Collected below are the formation energy and elastic constant C44 of 12 crystals of space group P-3m1, obtained from MACE-MPA-0 calculations carried out with MACE 0.3.16.

```
crystal      formation energy (eV/atom)  C44 (GPa)
Ta2Co3Si4                        −0.294         73
Pt3SnTe8                         −0.362         27
Pb3SO2                           −0.835          9
LiZnSn2                          −0.074         20
Mn6Fe3Si2Ge                      −0.205         62
TiSiO4                           −2.991         18
Ti3Ta3Al2C4                      −0.721        128
Hf2GeO6                          −2.827        181
CoNiSn2                          −0.105         73
AlInCu2Se4                       −0.356          2
Ge3Se2S                          −0.207         53
Ba3ZrSn2O9                       −2.694         84
```

Within this set, LiZnSn2 shows the highest formation energy and TiSiO4 the lowest. Ordering the crystals by formation energy does not bring any clear order into their values of elastic constant C44. A mean formation energy of −2.337 eV/atom holds for the 4 crystals that contain oxygen, and one of −0.290 eV/atom for all other entries.